**Data on formation energy, minimum optical phonon frequency, bulk modulus and shear modulus for crystals of three elements**

We report the calculated formation energy, minimum optical phonon frequency, bulk modulus and shear modulus of 9 crystals of three elements. All values come from MACE-MPA-0 runs in MACE.

| crystal | structure | formation energy (eV/atom) | min. optical phonon at Γ (cm⁻¹) | bulk modulus (GPa) | shear modulus (GPa) |
|---|---|---|---|---|---|
| Cd6SeS5 | P3m1 | -0.641 | 23 | 48.80 | 14.0 |
| BaTiSe3 | cubic perovskite | -1.420 | -120 | 50.83 | 21.1 |
| Al3Sb2As | P3m1 | -0.241 | 50 | 56.90 | 26.2 |
| TaWSb2 | P-6m2 | 0.420 | 95 | 161.21 | 54.0 |
| TaWSi2 | P4/mmm | 0.284 | -157 | 111.74 | 58.2 |
| VMnFe4 | P-6m2 | 0.003 | 39 | 122.21 | 74.6 |
| TiTa3O8 | P2/m | -2.892 | 60 | 216.47 | 75.6 |
| Ta3Ru2W | P4/mmm | -0.296 | 62 | 250.58 | 81.2 |
| TaGaO4 | P2/c | -2.596 | 107 | 185.48 | 81.2 |

In most cases, the bulk modulus is higher where the minimum optical phonon frequency is higher. Cd6SeS5 departs from this trend: its minimum optical phonon frequency of 23 cm⁻¹ exceeds the -157 cm⁻¹ of TaWSi2, yet its bulk modulus of 48.80 GPa is lower than the 111.74 GPa of TaWSi2. At the extremes of minimum optical phonon frequency lie TaGaO4, with 107 cm⁻¹, and TaWSi2, with -157 cm⁻¹.

Where the tabulated phonon frequency is negative, it stands for an imaginary frequency. This signals that the structure cannot remain stable in this form.